# Maximum gap near the Fermi level, distance to the site's neighbours and change in volume per atom of point defects in crystals that contain sulfur

We look at the maximum gap near the Fermi level, distance to the site's neighbours and change in volume per atom of 19 point defects in crystals that contain sulfur. The numbers are calculated, not measured. The method is r2SCAN, and the program is the unnamed code.

```
crystal      crystal structure                                            defect  max. gap near the Fermi level (eV)  mean distance to neighbours (Å)  change in volume (%)
Cd2TeS                    P3m1  16.7% Sb, +3% biaxial strain in the (0001) plane                                0.37                           2.8290                  1.09
Ag3AsS4                 Pmn2_1                                          12.5% Bi                                0.40                           2.4936                  1.24
CuInS2                   I-42d                                            10% Ga                                0.43                           2.3159                 -1.29
Cu2ZnSnS4               Pmn2_1                        Cl-doped, cell of 32 atoms                                0.69                           2.5951                  1.53
Cu2AgPS4                Pmn2_1                        Sb-doped, cell of 32 atoms                                0.74                           2.5516                  2.81
ZnS                   wurtzite                                            25% Te                                0.77                           2.5664                 10.82
PtS                   P4_2/mmc                        Li-doped, cell of 32 atoms                                0.92                           2.3806                  0.25
Cd6Se5S                     R3                                          16.7% Ag                                0.99                           2.6007                 -1.56
Cd3SeS2                   P3m1                        Cl-doped, cell of 24 atoms                                1.03                           2.7842                  2.45
AlGaCu2S4                I-42m                                            10% Zn                                1.15                           2.3303                  1.61
CdCuAgSiS4                 I-4                        Au-doped, cell of 32 atoms                                1.16                           2.5076                 -0.71
SrCu2SiS4                I-42m                        Ge-doped, cell of 32 atoms                                1.42                           2.2122                  0.87
CdS                   wurtzite                         I-doped, cell of 48 atoms                                1.59                           3.0002                  2.45
YS2                       C2/m                        Zr-doped, cell of 24 atoms                                1.66                           2.7029                 -1.81
AlAgS2                    P3m1                                          2.78% Te                                1.93                           2.6202                  1.37
Zn5Be2Se3S4                R3m                         I-doped, cell of 42 atoms                                2.07                           2.7870                  1.34
CsCSN                     Pnma                                          12.5% Sb                                2.53                           2.0770                  3.08
BeS                zinc blende                                          6.25% As                                2.86                           2.2012                  1.14
MgBe4Se4S                 Imm2                        Br-doped, cell of 50 atoms                                2.93                           2.6086                  1.03
```

The distance to the site's neighbours and the change in volume per atom show no clear relation in this table. The distance to the site's neighbours of Cl-doped Cu2ZnSnS4 is 2.5951 Å, and that of ZnS with 25% Te is 2.5664 Å. These are close. The change in volume per atom is not: 1.53 % for Cl-doped Cu2ZnSnS4, 10.82 % for ZnS with 25% Te. The range of the change in volume per atom runs from -1.81 % for Zr-doped YS2 to 10.82 % for ZnS with 25% Te. The mean change in volume per atom is 4.56 % for the 3 crystals that contain zinc. It is 0.88 % for the others.